Surface energy, work function and mean nearest-neighbour distance in a set of films with (110) faces

We calculated the surface energy, work function and mean nearest-neighbour distance of 11 films with (110) faces with PBEsol, using SIESTA 5.4.2. The results are summarized in the table.

| crystal | crystal structure | film | surface energy (J/m²) | work function (eV) | mean nearest-neighbour distance (Å) |
|---|---|---|---|---|---|
| LuAu(110) | CsCl type | 9.8 Å | 1.42 | 3.09 | 2.913 |
| LiCuPd2(110) | Heusler | 10.6 Å | 1.60 | 4.49 | 2.521 |
| FeNi2Pt(110) | Pmmm | 4.2 Å | 2.40 | 5.01 | 2.428 |
| CoNiCu2(110) | Pmmm | 6.1 Å | 2.33 | 4.94 | 2.393 |
| TiVCN(110) | P4/mmm | 6.2 Å | 1.72 | 3.48 | 2.024 |
| V(110) | bcc | 10.6 Å | 2.79 | 4.49 | 2.496 |
| RuO2(110) | I4_1/amd | 6.7 Å | 1.77 | 4.61 | 1.912 |
| AgRu3(110) | P4/mmm | 3.8 Å | 2.72 | 4.69 | 2.560 |
| ZnRu2Ge(110) | P4/mmm | 6.3 Å | 2.01 | 4.58 | 2.533 |
| LiIn2Ru(110) | Heusler | 6.8 Å | 1.19 | 4.12 | 2.762 |
| LiMgSn(110) | half-Heusler | 9.0 Å | 0.48 | 3.54 | 2.777 |

Among these crystals, FeNi2Pt(110) has the largest work function (5.01 eV) and LuAu(110) the smallest (3.09 eV). In most cases, a crystal whose work function is larger also has a higher surface energy. One exception is CoNiCu2(110). Its work function of 4.94 eV is larger than the 4.49 eV of V(110), but its surface energy, 2.33 J/m², is lower than that of V(110), 2.79 J/m². The work function of TiVCN(110), 3.48 eV, is close to the 3.54 eV of LiMgSn(110). Their values of the surface energy are well apart, 1.72 J/m² and 0.48 J/m².